### Effective hole mass, Young's modulus and entropy at 298 K for a set of crystals that contain aluminium

Below are the effective hole mass, Young's modulus and entropy at 298 K of 14 crystals that contain aluminium. All values come from calculations with PBEsol in VASP.

```
crystal             hole mass (mₑ)  Young's modulus (GPa)  entropy at 298 K (J/(K·mol of atoms))
AlInAg2Te4 (I-4)               0.2                     43                                  44.52
Ba3Al3Si2GeH3 (R3)             1.7                     98                                  25.00
AlGaO3 (R3c)                   1.5                    313                                  13.58
AlAgSe2 (I-42d)                0.3                     50                                  37.86
Al2GaInP4 (P-42m)              0.3                    109                                  25.47
AlInS2 (C2/c)                  0.5                     30                                  34.99
Al3InP4 (I-42m)                0.3                    108                                  24.12
Al6P5N (P31m)                  0.4                    127                                  19.82
AlInP2 (R3m)                   0.2                     98                                  26.46
Al3InAs4 (R3m)                 0.2                     90                                  30.32
AlInAs2 (P-4m2)                0.1                     82                                  33.34
AlGa2SbP2 (I-4m2)              0.2                    103                                  28.96
AlBP2 (P3m1)                   0.4                    176                                  16.93
AlGa2Sb3 (I-4m2)               0.1                     76                                  36.97
```

The highest entropy at 298 K belongs to AlInAg2Te4, at 44.52 J/(K·mol of atoms). The lowest entropy at 298 K belongs to AlGaO3, at 13.58 J/(K·mol of atoms). On the whole, the entropy at 298 K and the Young's modulus move in opposite directions: where the entropy at 298 K is higher, the Young's modulus is mostly lower. The trend does not hold for AlAgSe2 and AlInS2. Although AlAgSe2 has the higher entropy at 298 K, 37.86 J/(K·mol of atoms) compared with 34.99 J/(K·mol of atoms), its Young's modulus of 50 GPa is higher than that of AlInS2, 30 GPa. Among the crystals, 6 contain phosphorus. Their mean entropy at 298 K is 23.63 J/(K·mol of atoms), while the other crystals have a mean of 32.07 J/(K·mol of atoms).